**Calculated elastic constant C33, shear modulus and elastic constant C13 of crystals that contain nickel**

We report the elastic constant C33, shear modulus and elastic constant C13 of 7 crystals that contain nickel, calculated at the EAM level with LAMMPS.

| crystal | C33 (GPa) | shear modulus (GPa) | C13 (GPa) |
|---|---|---|---|
| Fe4Co3Ni (P4/mmm) | 199 | 61.3 | 158.4 |
| Ni2Au (I4/mmm) | 155 | 30.7 | 137.8 |
| Co6Ni5Cu (P3m1) | 295 | 69.5 | 92.4 |
| Fe4CoNi2Pt (P4/mmm) | 174 | 45.0 | 146.5 |
| NiCu6Pt (P4/mmm) | 188 | 59.4 | 125.0 |
| Fe5Co6NiPt2 (P4mm) | 248 | 71.3 | 184.4 |
| Co2Ni3Cu3 (P4mm) | 182 | 66.1 | 122.4 |

In general, shear modulus and elastic constant C33 rise together in this set. For Fe5Co6NiPt2 and Co6Ni5Cu, the trend is reversed: 71.3 GPa against 69.5 GPa in shear modulus, but 248 GPa against 295 GPa in elastic constant C33, so the elastic constant C33 of Fe5Co6NiPt2 is lower. With 71.3 GPa, the shear modulus of Fe5Co6NiPt2 is the highest in the set. At the other end, Ni2Au has 30.7 GPa.